The ionisation energy, electron affinity and band gap of films with (100) faces

Calculated values of the ionisation energy, electron affinity and band gap are given below for 15 films with (100) faces. They were obtained with HSE06@PBE, using GPAW 26.7.0. Relaxation of the crystal structures had been carried out with PBEsol before the present calculations were made.

```
crystal          crystal structure                    film  ionisation energy (eV)  electron affinity (eV)  band gap (eV)
GaAlSb2(100)                 P-4m2                  19.6 Å                    4.93                     3.8          1.141
Al3SbAs2(100)                 Imm2                   8.3 Å                    5.56                     3.9          1.672
BaHCl(100)                  P4/nmm                   8.7 Å                    5.57                     0.9          4.627
Al2GaAs3(100)                I-4m2                  10.0 Å                    5.59                     4.2          1.375
Ga3AsP2(100)                  Imm2                   5.8 Å                    5.66                     4.7          0.934
MgZnHgTe3(100)                Imm2                   8.9 Å                    5.66                     3.6          2.077
Zn2HgTe2Se(100)               Imm2                   8.6 Å                    5.69                     3.7          1.941
AlGa4N5(100)                   I-4                  14.1 Å                    6.33                     5.6          0.774
Al2GaP3(100)                  Imm2                   3.9 Å                    6.39                     3.4          2.990
Nb2SeCO2(100)                 P2_1                  16.3 Å                    6.71                     5.4          1.308
HfSnS4(100)                   P2_1                  18.6 Å                    7.00                     5.6          1.353
ZrO2(100)                        –  10 Å, O at the surface                    8.53                     3.1          5.456
HfSiO4(100)                 P4/nbm                  10.1 Å                    8.81                     2.9          5.951
HfO2(100)                   rutile                  12.0 Å                    8.95                     3.0          5.930
GeO2(100)                     Pbcn                   6.5 Å                    9.78                     6.2          3.583
```

The band gap and the electron affinity are broadly related in the opposite sense, a larger band gap usually going with a smaller electron affinity. Comparison of GeO2(100) with GaAlSb2(100) shows a departure from this pattern. The band gap of GeO2(100) is larger (3.583 eV compared with 1.141 eV), whereas its electron affinity is larger (6.2 eV compared with 3.8 eV). The band gap ranges from 0.774 eV for AlGa4N5(100) to 5.951 eV for HfSiO4(100).